Calculations with PBEsol in VASP 6.6.1 gave the surface energy, electron affinity, mean nearest-neighbour distance and minimum direct gap of 8 films with (010) faces that contain nitrogen, which are collected in the table below.

\begin{tabular}{lrrrrrr}
\hline
crystal & crystal structure & film & surface energy (J/m²) & electron affinity (eV) & mean nearest-neighbour distance (Å) & minimum direct gap (eV) \\
\hline
Ge2N2O(010) & Cc & 10.8 Å & 1.50 & 4.742 & 1.80 & 1.95 \\
AlGa2N3(010) & Imm2 & 18.9 Å & 1.96 & 3.807 & 1.90 & 2.24 \\
ScInN2(010) & Pmc2\_1 & 18.3 Å & 1.37 & 4.077 & 2.09 & 1.68 \\
Sc2InN3(010) & Immm & 6.8 Å & 1.12 & 2.999 & 2.22 & 1.32 \\
Na2LiN3O6(010) & Imm2 & 15.4 Å & 0.20 & 2.953 & 1.53 & 2.25 \\
CaMgC2N4(010) & C2/m & 6.9 Å & 0.58 & 1.698 & 1.48 & 3.37 \\
Al2GaN3(010) & Imm2 & 9.4 Å & 2.45 & 3.470 & 1.86 & 2.46 \\
YSc2AlInN5(010) & Imm2 & 4.6 Å & 0.98 & 2.740 & 2.16 & 1.08 \\
\hline
\end{tabular}

Of the crystals in the table, Al2GaN3(010) had the highest surface energy, at 2.45 J/m², and Na2LiN3O6(010) the lowest, at 0.20 J/m². The table showed a tendency for the electron affinity to be larger in crystals where the surface energy was higher. This tendency did not hold for Al2GaN3(010) and Ge2N2O(010). Although Al2GaN3(010) had the higher surface energy (2.45 J/m² against 1.50 J/m²), its electron affinity of 3.470 eV was smaller than the 4.742 eV of Ge2N2O(010). Averaged over the 3 crystals that contain aluminium, the surface energy was 1.80 J/m², and over the remaining ones 0.95 J/m².